## Calculated elastic constant C11, elastic constant C33 and elastic constant C44 of crystals of space group I4mm

Listed below are 13 crystals of space group I4mm together with their elastic constant C11, elastic constant C33 and elastic constant C44, as calculated in MACE at the MACE-MPA-0 level.

| crystal | C11 (GPa) | C33 (GPa) | C44 (GPa) |
|---|---|---|---|
| VW4Si9Ge | 457.3 | 551.87 | 160 |
| Hf3TiCN3 | 574.1 | 536.30 | 163 |
| TiTaNbN3 | 407.9 | 442.42 | 64 |
| HfCrAlN3 | 387.1 | 440.63 | 107 |
| MoSiGe | 381.8 | 372.03 | 127 |
| CoNiPd | 313.8 | 260.51 | 119 |
| VCoRuSi6 | 173.4 | 253.95 | 103 |
| FeCoNi | 299.1 | 251.66 | 106 |
| CoNiMoSi6 | 189.5 | 243.90 | 103 |
| NiMoGe | 195.3 | 226.38 | 46 |
| TiAlCo | 212.5 | 153.59 | 63 |
| SrPd2AsP | 132.6 | 120.27 | 36 |
| LaInRh2Pb | 84.7 | 114.89 | 11 |

As a general trend, a crystal with a higher elastic constant C33 tends to have a higher elastic constant C11 too. Compare VCoRuSi6 with TiAlCo. The elastic constant C33 is 253.95 GPa for VCoRuSi6 and 153.59 GPa for TiAlCo, so VCoRuSi6 has the higher elastic constant C33, but its elastic constant C11 is lower: 173.4 GPa against 212.5 GPa. Of the crystals listed, Hf3TiCN3 has the highest elastic constant C11 (574.1 GPa) and LaInRh2Pb the lowest (84.7 GPa). Of the crystals in the table, 3 contain nitrogen. Their elastic constant C11 averages 456.4 GPa, against 244.0 GPa for the others.